For 10 sheets that contain tin, the in-plane Young's modulus and mean nearest-neighbour distance given here were obtained from PET-MAD-S 1.6 calculations carried out with UPET.

```
crystal     in-plane Young's modulus (N/m)  mean nearest-neighbour distance (Å)
ZnSnS2                                  66                               2.4202
GeSnSe4                                 52                               2.6113
CaSnI2F2                                54                               2.7066
GeSnO4                                 144                               1.9504
Sn2Pb2SeS3                              44                               2.6348
MgSnS2                                  36                               2.4818
GeSnTe4                                 24                               2.8652
Nb3SnS8                                 65                               2.4939
NbSn3S8                                 61                               2.5314
GeSnS4                                  71                               2.4582
```

There is a general tendency for the mean nearest-neighbour distance to be smaller in crystals whose in-plane Young's modulus is higher. This is not without exceptions. CaSnI2F2, whose in-plane Young's modulus of 54 N/m is higher than that of MgSnS2 (36 N/m), has a mean nearest-neighbour distance of 2.7066 Å, which is larger than the 2.4818 Å of MgSnS2. At one end of the range stands GeSnO4, whose in-plane Young's modulus of 144 N/m is the highest in the table, and at the other end GeSnTe4, with 24 N/m.